We look at the band gaps of 14 crystals of space group C2/m. The numbers are calculated, not measured. The method is HSE06, and the program is the unnamed code. The mean atomic mass is not a calculated result. It follows directly from the formula.

```
crystal    band gap (eV)  mean atomic mass (u)
Mg2B3               0.00                 16.21
Mg2C3               2.36                 16.93
Si                  0.82                 28.09
ScAlGa2O6           3.61                 30.74
Y2ScAlO6            5.89                 34.57
ScAlIn2O6           3.24                 39.76
La2ScAlO6           5.49                 44.58
La2ScGaO6           5.58                 48.85
Lu2ScAlO6           5.56                 51.79
Mg2Ge3              0.00                 53.30
La2ScInO6           5.74                 53.36
Zn2Ge3              0.00                 69.73
Cd2Ge3              0.00                 88.54
Pb2TeSe             0.96                155.24
```

In La2ScAlO6 5.49 eV, La2ScGaO6 5.58 eV, La2ScInO6 5.74 eV, one element moves down its group. At each step the band gap increases. In this table, knowing the band gap of a crystal tells us little about its mean atomic mass. Consider the 7 crystals that contain oxygen. Their band gap averages 5.02 eV. For all other crystals, the average is 0.59 eV.